**Table of energy above the bulk and band gap for sheets that contain sulfur**

For 12 sheets that contain sulfur, the energy above the bulk and band gap were calculated with PBE+D3(BJ) in the unnamed plane-wave code and are given below.

| crystal | form | energy above the bulk (J/m²) | band gap (eV) |
|---|---|---|---|
| GaTlTeS | 4 layers | 0.333 | 0.000 |
| TiSnSe2S2 | single layer | 0.374 | 0.000 |
| GeSnSe2S2 | 4 layers | 0.376 | 0.000 |
| Cu2WS4 | single layer | 0.377 | 1.615 |
| Bi4Te3S3 | single layer | 0.378 | 0.996 |
| Bi2Sb2Te5S | single layer | 0.400 | 0.833 |
| Hf2Se3S3 | single layer | 0.424 | 0.224 |
| VSnS4 | single layer | 0.447 | 0.000 |
| Hf2Te2SeS | 2 layers | 0.449 | 0.000 |
| W3Se2S4 | 2 layers | 0.600 | 1.204 |
| NbMoS4 | 3 layers | 0.625 | 0.000 |
| LuBiS2O | 2 layers | 0.676 | 0.588 |

LuBiS2O marks the upper end of the energy above the bulk range with 0.676 J/m², and GaTlTeS the lower end with 0.333 J/m². In this set, knowing the band gap gives no useful indication of the energy above the bulk.